Computed Fermi velocity, maximum zone-centre phonon frequency without LO shift, volume per atom and density of states near the Fermi level for a set of crystals of two elements

We report the Fermi velocity, maximum zone-centre phonon frequency without LO shift, volume per atom and density of states near the Fermi level of 14 crystals of two elements. Every value results from a calculation with LDA in the unnamed plane-wave code.

| crystal | structure | mean Fermi velocity (×10⁵ m/s) | max. phonon at Γ, no LO shift (cm⁻¹) | volume per atom (Å³) | DOS within 0.2 eV of the Fermi level (states/eV per atom) |
|---|---|---|---|---|---|
| MoP | WC type | 6.44 | 417 | 13.92 | 0.4 |
| WSi2 | P6/mmm | 8.34 | 389 | 13.51 | 0.4 |
| PaC | rock salt | 4.83 | 385 | 15.64 | 0.8 |
| FeO | zinc blende | 1.81 | 353 | 11.10 | 1.1 |
| AlNi | CsCl type | 7.22 | 308 | 11.36 | 0.4 |
| TiCu | WC type | 3.04 | 262 | 13.18 | 1.0 |
| AlPt3 | Cu3Au type | 3.95 | 225 | 14.26 | 0.6 |
| ThCu2 | P6/mmm | 4.19 | 203 | 18.02 | 0.7 |
| TiPt3 | Cu3Au type | 2.60 | 182 | 14.52 | 0.4 |
| GaAg3 | Cu3Au type | 11.63 | 179 | 15.79 | 0.3 |
| NbPt3 | Cu3Au type | 2.62 | 174 | 15.15 | 1.3 |
| Hf2Zn | I4/mmm | 3.82 | 171 | 18.41 | 0.8 |
| Zn2Sn | antifluorite | 11.52 | 152 | 20.23 | 0.3 |
| YZn | CsCl type | 2.74 | 151 | 20.97 | 1.2 |

Of all entries, YZn shows the largest volume per atom, at 20.97 Å³, while FeO shows the smallest volume per atom, at 11.10 Å³. A larger volume per atom mostly goes with a lower maximum zone-centre phonon frequency without LO shift in this set. The trend does not hold for MoP and FeO. Although the volume per atom of MoP is larger (13.92 Å³ against 11.10 Å³), its maximum zone-centre phonon frequency without LO shift is higher (417 cm⁻¹ against 353 cm⁻¹).